### A table of minimum direct gap, density, effective hole mass and volume per atom for crystals that contain arsenic

In this section we turn to 12 crystals that contain arsenic, whose minimum direct gap, density, effective hole mass and volume per atom were calculated with LDA using SIESTA and are set out in the table below.

| crystal | minimum direct gap (eV) | density (g/cm³) | hole mass (mₑ) | volume per atom (Å³) |
|---|---|---|---|---|
| B3AsPN (P3m1) | 0.41 | 4.10 | 0.29 | 10.29 |
| Al3GaSb3As (Cm) | 0.47 | 4.53 | 0.14 | 27.06 |
| CaMg2BiAs (P3m1) | 0.61 | 4.88 | 0.20 | 25.35 |
| CdSiAs2 (I-42d) | 0.69 | 5.15 | 0.11 | 23.39 |
| Al2Ga2InAs5 (Cm) | 0.79 | 4.81 | 0.13 | 23.55 |
| Al4AsP3 (Amm2) | 1.30 | 2.76 | 0.30 | 20.71 |
| AlGa5As2P4 (Cm) | 1.35 | 4.34 | 0.20 | 20.72 |
| NaLi5As2 (P3m1) | 1.39 | 2.59 | 0.49 | 16.62 |
| Al3Ga2AsP4 (R3m) | 1.61 | 3.38 | 0.30 | 20.57 |
| Y2Mg3As4 (P-43m) | 1.63 | 3.64 | 0.44 | 27.87 |
| MgSiAs2 (Pna2_1) | 1.70 | 3.64 | 0.29 | 23.09 |
| Na3AsS3 (R3c) | 2.24 | 2.80 | 1.32 | 20.35 |

Comparing the effective hole mass with the density, one finds that a larger effective hole mass goes with a lower density in most of the table. A departure from this tendency is seen for CaMg2BiAs and Al3GaSb3As. Of the two, CaMg2BiAs has the larger effective hole mass, 0.20 mₑ compared with 0.14 mₑ, whereas its density, 4.88 g/cm³, is higher than the 4.53 g/cm³ of Al3GaSb3As. The highest density in the table belongs to CdSiAs2 and the lowest to NaLi5As2, the two values being 5.15 g/cm³ and 2.59 g/cm³.